Calculated values of density, density of states near the Fermi level and volume per atom for crystals that contain copper

Calculations with HSEsol in the unnamed code were made for 9 crystals that contain copper, and the density, density of states near the Fermi level and volume per atom obtained from them are listed below. The mean atomic mass was not a result of the calculations. It followed directly from the formula.

```
crystal	structure	density (g/cm³)	DOS within 0.2 eV of the Fermi level (states/eV per atom)	volume per atom (Å³)	mean atomic mass (u)
Zn2Ni5Cu	I4/mmm	9.2	0.4	11.02	61
CuPd2Sn	P4/mmm	11.0	0.3	14.94	99
Ti3Co2Cu	P4/mmm	7.0	0.8	12.87	54
Al3NiCuPt	P4mm	8.6	0.2	12.87	66
Cu3Ir	P6_3/mmc	13.1	0.5	12.09	96
Al3NiCuRh	Amm2	6.6	0.3	12.85	51
InCuSn	half-Heusler	7.9	0.3	20.94	99
Cu3Au	P6_3/mmc	12.5	0.2	12.91	97
Al3NiCuRu	Amm2	6.6	0.4	12.81	51
```

Crystals with a higher mean atomic mass tended to have a larger volume per atom as well. One exception was Cu3Ir: its mean atomic mass was higher than that of Ti3Co2Cu (96 u against 54 u), yet its volume per atom, 12.09 Å³, was smaller than the 12.87 Å³ of Ti3Co2Cu. The tendency was likewise broken by Zn2Ni5Cu when set beside Al3NiCuRh. Its mean atomic mass was higher, 61 u as opposed to 51 u for Al3NiCuRh, while its volume per atom was smaller, 11.02 Å³ as opposed to 12.85 Å³. The values of the volume per atom spanned the range between Zn2Ni5Cu, with 11.02 Å³, and InCuSn, with 20.94 Å³.